Density of states near the Fermi level, distance to the site's neighbours and change in volume per atom for point defects in crystals that contain silicon

Here we look at 10 point defects in crystals that contain silicon. For each one, the table gives the density of states near the Fermi level, distance to the site's neighbours and change in volume per atom, calculated with PBEsol using GPAW 26.7.0.

| crystal | crystal structure | defect | DOS within 0.4 eV of the Fermi level (states/eV per atom) | mean distance to neighbours (Å) | change in volume (%) |
|---|---|---|---|---|---|
| ZrTiSi2 | Pmn2_1 | 25% Hf | 0.4 | 2.744 | -0.4 |
| ZrCo2Si2 | I4/mmm | Hf-doped, cell of 25 atoms | 0.6 | 2.948 | -0.2 |
| Si4GeC3 | Pm | 16.7% B | 0.1 | 1.953 | 1.8 |
| Si2GeC | Pmm2 | Ga-doped, cell of 32 atoms | 0.2 | 2.427 | -0.7 |
| CoSi2 | fluorite | 6.25% Ge | 0.4 | 2.340 | 0.9 |
| Ti5Si3 | P6_3/mcm | 16.7% Ge | 0.7 | 2.718 | 0.7 |
| Ti2SiGe | Pmmm | 12.5% Sb | 0.6 | 2.868 | 2.0 |
| TaSi2 | P6_222 | Al-doped, cell of 27 atoms | 0.3 | 2.851 | 0.7 |
| Ta2Si | I4/mcm | 25% Hf | 0.6 | 3.040 | 3.2 |
| TaSiC2 | P3m1 | 25% P | 0.3 | 2.281 | 12.3 |

The change in volume per atom runs from -0.7 % for Ga-doped Si2GeC up to 12.3 % for TaSiC2 with 25% P. If you compare the distance to the site's neighbours with the change in volume per atom, no clear pattern shows up in this table. The 3 crystals that contain tantalum have a mean change in volume per atom of 5.4 %. For the others, the mean is 0.6 %.